The data cover 10 crystals of space group P4mm that contain indium. Their lattice parameter a and elastic constant C13 were computed in MACE at the MACE-MPA-0 level.

| crystal | a (Å) | C13 (GPa) |
|---|---|---|
| CaIn2Si2 | 4.495 | 22 |
| YSc2InN4 | 3.316 | 107 |
| ZnInCdNi | 3.417 | 71 |
| AlInCoRu | 3.062 | 115 |
| YSc4InN6 | 3.277 | 105 |
| LaInCu2Te2O2 | 4.108 | 40 |
| ZnInCdPt | 3.656 | 72 |
| Mn2AlGaIn2 | 4.108 | 40 |
| InAu9SnSb | 4.259 | 96 |
| InCu9SnSb | 3.873 | 87 |

The lattice parameter a ranges from 3.062 Å for AlInCoRu to 4.495 Å for CaIn2Si2. The lattice parameter a mostly falls as the elastic constant C13 rises. Crystals with a higher elastic constant C13 usually show a smaller lattice parameter a. InAu9SnSb and ZnInCdNi form an exception. The elastic constant C13 of InAu9SnSb is 96 GPa, against 71 GPa for ZnInCdNi. The lattice parameter a of InAu9SnSb is 4.259 Å, which is larger than the 3.417 Å of ZnInCdNi.